**Crystals of four elements compared by minimum direct gaps**

For 11 crystals of four elements, the minimum direct gaps below were calculated with TASK in GPAW. All crystal structures had first been relaxed with r2SCAN. The mean atomic mass is not a calculated result. It follows from the formula.

```
crystal             minimum direct gap (eV)  mean atomic mass (u)
SnPb2Te2Se (P-3m1)                    1.094                144.55
Ge4Sn3Te6Se (Cm)                      0.593                106.52
Zn2SiGeSb4 (I-4)                      0.861                 89.81
Si2Ge4SnPb (I-4)                      0.624                 84.07
HfTiPt2S8 (C2/m)                      1.094                 72.75
ZnCu2GeSe4 (I-42m)                    0.433                 72.62
TiSnPb2O6 (Fm-3m)                     3.824                 67.70
Be2GeSnAs4 (I-4)                      1.586                 63.63
LaYAl2O6 (P-3m1)                      5.844                 37.78
Ti2SiGeO8 (I-4m2)                     3.434                 27.04
Ti2SiGeO8 (I-4)                       3.274                 27.04
```

Crystals with a larger minimum direct gap mostly have a lower mean atomic mass. SnPb2Te2Se and ZnCu2GeSe4 go against it. Although the minimum direct gap of SnPb2Te2Se (1.094 eV) is larger than that of ZnCu2GeSe4 (0.433 eV), its mean atomic mass (144.55 u) is higher than the 72.62 u of ZnCu2GeSe4. Those that contain oxygen, 4 in all, average 4.094 eV in minimum direct gap. The remaining crystals average 0.898 eV.